# Values of elastic constant C13, maximum zone-centre phonon frequency without LO shift, isotopically pure lattice thermal conductivity at 300 K and elastic constant C12 across crystals that contain indium

Using UPET 0.3.1 at the PET-MAD-S 1.6 level, we calculated the elastic constant C13, maximum zone-centre phonon frequency without LO shift, isotopically pure lattice thermal conductivity at 300 K and elastic constant C12 of 6 crystals that contain indium. The table summarizes the results.

```
crystal	structure	C13 (GPa)	max. phonon at Γ, no LO shift (cm⁻¹)	lattice thermal conductivity at 300 K, single isotopes (W/(m K))	C12 (GPa)
In5SbAsP3	R3m	35	326	12	40.00
Al2GaIn2Sb5	R3m	26	317	14	30.11
Ga2InBi2As	I-4m2	33	221	5	23.44
Sc2InN3	P-3m1	88	652	14	101.69
Al2GaInSb4	P3m1	24	322	15	33.40
In5As3P2	R3m	36	323	25	41.74
```

The elastic constant C13 spans from 24 GPa for Al2GaInSb4 to 88 GPa for Sc2InN3. A higher elastic constant C13 mostly goes with a higher elastic constant C12. Ga2InBi2As departs from this trend: its elastic constant C13 of 33 GPa exceeds the 24 GPa of Al2GaInSb4, yet its elastic constant C12 of 23.44 GPa is lower than the 33.40 GPa of Al2GaInSb4.